# Table of density and lattice parameter a: crystals of space group R32 that contain molybdenum

UPET calculations with PET-OMat-S gave the density and lattice parameter a of the 16 crystals of space group R32 that contain molybdenum set out in the table. Mean atomic masses are worked out from the formulae alone and are not part of the computed results.

```
crystal    mean atomic mass (u)  density (g/cm³)  a (Å)
CrMo2N3                      48             8.34   4.87
Al5Mo                        38             4.14   4.94
AlMo2N3                      43             7.40   5.02
Mo3PC2                       57             8.01   5.27
Co5Mo3                       73             9.69   6.52
Cr3Mo3Si2                    63             7.85   6.69
Cr3Mo3Ge2                    74             8.94   6.77
Cr3Ga2Mo3                    73             8.81   6.78
Ru5Mo3                       99            11.16   6.88
Cr3Mo3Sn2                    85             9.22   7.08
Ti3Al2Mo3                    61             6.36   7.12
W5Mo3                       151            15.39   7.17
Nb3Al2Mo3                    78             7.80   7.20
Cr3Mo3Pb2                   107            10.90   7.30
Ta5Mo3                      149            14.05   7.38
Nb5Mo3                       94             8.83   7.43
```

Lattice parameter a runs from 4.87 Å for CrMo2N3 up to 7.43 Å for Nb5Mo3. Mean atomic mass and lattice parameter a broadly go together here: a higher mean atomic mass usually comes with a larger lattice parameter a.

It does not hold for Cr3Mo3Ge2 against Ti3Al2Mo3: mean atomic mass 74 u against 61 u, but lattice parameter a 6.77 Å against 7.12 Å, so the lattice parameter a of Cr3Mo3Ge2 is smaller. In the series Cr3Mo3Si2 6.69 Å, Cr3Mo3Ge2 6.77 Å, Cr3Mo3Sn2 7.08 Å, Cr3Mo3Pb2 7.30 Å, only one element is swapped for the next one down its group, and the lattice parameter a increases at every step.